Calculated lattice parameter a and density for crystals of space group P3m1 that contain antimony

For 10 crystals of space group P3m1 that contain antimony, I calculated the lattice parameter a and density with PET-OMAD-S+D3(BJ) in UPET 0.3.1, and the results are in the table below. The average atomic mass column needs no calculation beyond the formula itself.

| crystal | mean atomic mass (u) | a (Å) | density (g/cm³) |
|---|---|---|---|
| B3Sb2As | 58.5 | 3.539 | 6.1 |
| CdSiSbN | 69.1 | 3.802 | 5.7 |
| Ga2BSbAs2 | 70.3 | 3.850 | 5.7 |
| Bi2SbSe3 | 129.4 | 4.094 | 8.0 |
| GaInSbP | 84.3 | 4.173 | 5.4 |
| AlGa5Sb6 | 92.2 | 4.274 | 5.5 |
| ScGaSb2 | 89.5 | 4.301 | 4.9 |
| Al2InSb3 | 89.0 | 4.380 | 5.0 |
| InAlSb2 | 96.3 | 4.403 | 5.2 |
| AlIn2Sb3 | 103.7 | 4.464 | 5.5 |

The largest lattice parameter a belongs to AlIn2Sb3 (4.464 Å), while B3Sb2As has the smallest (3.539 Å). Broadly speaking, a crystal with a larger lattice parameter a has a lower density, but the pattern is not strict. AlIn2Sb3 doesn't follow this. Its lattice parameter a is larger than that of ScGaSb2 (4.464 Å against 4.301 Å), yet its density, 5.5 g/cm³, is higher than the 4.9 g/cm³ of ScGaSb2. Bi2SbSe3 and CdSiSbN are another exception: Bi2SbSe3 has the larger lattice parameter a (4.094 Å against 3.802 Å), yet its density is higher than that of CdSiSbN (8.0 g/cm³ against 5.7 g/cm³). The 4 crystals that contain aluminium have a mean lattice parameter a of 4.380 Å, and the others one of 3.960 Å.